Gap between filled and empty levels and defect formation energy across selenium vacancies

The table lists 10 selenium vacancies with their gap between filled and empty levels and defect formation energy. I calculated all values with rVV10 in VASP 6.6.1.

\begin{tabular}{lrrrr}
\hline
crystal & crystal structure & defect & gap between filled and empty levels (eV) & defect formation energy (eV) \\
\hline
W2Mo2Se5S3 & P3m1 & Se vacancy (site 1 of 5), cell of 35 atoms & 0.02 & 2.59 \\
GeSb2Te2Se2 & R3m & Se vacancy (6-fold site), cell of 27 atoms & 0.06 & 1.68 \\
GeSb2Te3Se & R3m & Se vacancy, −1.5\% biaxial strain in the (0001) plane, cell of 27 atoms & 0.12 & 1.47 \\
Ge4TeSeS2 & Pm & Se vacancy, cell of 31 atoms & 0.45 & 1.93 \\
GeSb2Se4 & R3m & Se vacancy (site 1 of 4), cell of 27 atoms & 0.00 & 1.99 \\
SnSe & Pnma & Se vacancy, cell of 31 atoms & 0.35 & 2.06 \\
Mo4Te5Se3 & Cm & Se vacancy (site 2 of 3), cell of 23 atoms & 0.16 & 2.97 \\
MoSe2 & R3m & Se vacancy (site 1 of 2), cell of 35 atoms & 0.47 & 2.60 \\
GeSnSe2 & Pmc2\_1 & Se vacancy (next to 1 Ge and 2 Sn), cell of 31 atoms & 0.58 & 1.95 \\
In3GeSbSe7 & P3m1 & Se vacancy (site 4 of 7), cell of 35 atoms & 0.00 & 1.73 \\
\hline
\end{tabular}

There is no evident trend connecting the defect formation energy with the gap between filled and empty levels in these data. With defect formation energies of 2.59 eV and 2.60 eV, the Se vacancy in W2Mo2Se5S3 and the Se vacancy in MoSe2 are almost alike. Their gaps between filled and empty levels, 0.02 eV and 0.47 eV, are not.